This table lists the change in volume per atom and maximum gap near the Fermi level of 10 point defects in crystals that contain aluminium, calculated with PBEsol in VASP.

| crystal | crystal structure | defect | change in volume (%) | max. gap near the Fermi level (eV) |
|---|---|---|---|---|
| AlGaIn2O6 | P-6m2 | 5.56% F | 2.4 | 1.6 |
| Al4C3 | R-3m | N-doped, −1.5% biaxial strain in the (0001) plane, cell of 28 atoms | -0.3 | 1.2 |
| Al2PN | Cm | 16.7% Zn | -0.3 | 1.1 |
| AlGaAg2O4 | P-3m1 | Si-doped, cell of 32 atoms | -0.6 | 0.9 |
| Al5GaSb6 | Cm | 16.7% Te | 1.2 | 0.7 |
| YAlO3 | R-3c | 12.5% Cd | 4.7 | 4.5 |
| Al3SbAs2 | P3m1 | P-doped, cell of 24 atoms | -3.1 | 0.8 |
| Y3Al2InN6 | P31m | 8.33% O | 0.1 | 0.9 |
| AlInP2 | P3m1 | C-doped, cell of 36 atoms | -2.6 | 1.3 |
| Al2Ga4AsP5 | Cm | 25% Sn | 5.1 | 0.7 |

Of the crystals listed, Al2Ga4AsP5 with 25% Sn has the largest change in volume per atom (5.1 %) and P-doped Al3SbAs2 the smallest (-3.1 %). Within the present data, the maximum gap near the Fermi level gives little indication of the change in volume per atom.